9 point defects in crystals that contain selenium, each with its distance to the site's neighbours and change in volume per atom. The numbers come from my r2SCAN+D3(BJ) calculations in VASP.

```
crystal      crystal structure                      defect  mean distance to neighbours (Å)  change in volume (%)
NbSe2                    P-6m2   P-doped, cell of 36 atoms                           2.4394                 -0.47
TiSe2                CdI2 type  As-doped, cell of 27 atoms                           2.5286                 -1.33
WSe2                  P6_3/mmc  Rh-doped, cell of 24 atoms                           2.5592                  0.50
Mo2Se3S                  P-3m1  Sn-doped, cell of 36 atoms                           2.6392                  2.26
W2Se3S                   P-6m2  Te-doped, cell of 36 atoms                           2.6984                  1.15
Ga2In2TeSe3               P3m1                    16.7% Cl                           2.8176                 -1.53
W4TeSe7                     Pm                    12.5% Bi                           2.8490                  4.92
TaSe2                      R3m  Bi-doped, cell of 24 atoms                           2.9574                  0.92
BiSbTe2Se                   Cm  Sn-doped, cell of 30 atoms                           2.9902                 -1.09
```

Sn-doped BiSbTe2Se has the largest distance to the site's neighbours in the table, 2.9902 Å. P-doped NbSe2 has the smallest, 2.4394 Å. In this table the distance to the site's neighbours does not follow the change in volume per atom in any clear way.